**A survey of mean nearest-neighbour distance and surface energy in films that contain cobalt**

Here we compare 8 films that contain cobalt in terms of their mean nearest-neighbour distance and surface energy. The values were computed with SevenNet-0, using SevenNet.

```
crystal,crystal structure,film,mean nearest-neighbour distance (Å),surface energy (J/m²)
Sc3CoC4(100),Immm,6.8 Å,1.830,1.6
CoNiSi2(110),P4/mmm,11.8 Å,2.362,0.4
CoRu(11-20),R-3m,5.2 Å,2.400,2.7
MnCo2Ni(110),Pmm2,8.2 Å,2.420,1.4
Al2CoRu(110),P4/mmm,4.1 Å,2.429,2.2
Al4Co3Ru(110),P4/mmm,8.1 Å,2.435,2.2
Co2NiPd(110),Pmmm,8.3 Å,2.464,1.5
BaMnCoGe2(010),Fdd2,8.0 Å,2.553,0.8
```

In this set, no crystal exceeds BaMnCoGe2(010) in mean nearest-neighbour distance (2.553 Å), and none falls below Sc3CoC4(100) (1.830 Å). In this table, the surface energy and the mean nearest-neighbour distance show no clear relation to each other.